Outward shift of the neighbours and maximum shift of a host atom of point defects in crystals that contain arsenic from calculation

We calculated the outward shift of the neighbours and maximum shift of a host atom of 9 point defects in crystals that contain arsenic with GFN1-xTB, using tblite 0.8.0, and collect the results in the table below.

| crystal | crystal structure | defect | mean outward shift of neighbours (Å) | max. shift of a host atom (Å) |
|---|---|---|---|---|
| Al2GaAs3 | I-4m2 | Al-on-Ga antisite, cell of 30 atoms | −0.07 | 0.069 |
| In2AsP | P3m1 | As-on-P antisite, cell of 36 atoms | 0.04 | 0.049 |
| Al5GaAs3P3 | P3m1 | Ga-on-Al antisite (site 3 of 5), cell of 48 atoms | 0.06 | 0.062 |
| Ga5BAs6 | Pmm2 | As vacancy (site 1 of 4), cell of 23 atoms | 0.48 | 0.590 |
| AlGa4As5 | Cm | Ga vacancy (site 4 of 4), cell of 29 atoms | −0.15 | 0.177 |
| GaB5As6 | Pmm2 | B vacancy (site 3 of 3), cell of 23 atoms | −0.15 | 0.194 |
| Al4SbAs2P | Pm | P-on-Sb antisite, cell of 32 atoms | −0.20 | 0.232 |
| InAs | wurtzite | As-on-In antisite, −3% biaxial strain in the (0001) plane, cell of 36 atoms | −0.03 | 0.556 |
| Al4SbAsP2 | R3m | P-on-Al antisite (next to 1 As and 3 Sb), cell of 32 atoms | 0.19 | 0.425 |

The maximum shift of a host atom and the outward shift of the neighbours vary largely independently of one another in the present data. Among the crystals considered, the As vacancy in Ga5BAs6 has the largest outward shift of the neighbours (0.48 Å), whereas the P-on-Sb antisite in Al4SbAs2P has the smallest outward shift of the neighbours (−0.20 Å).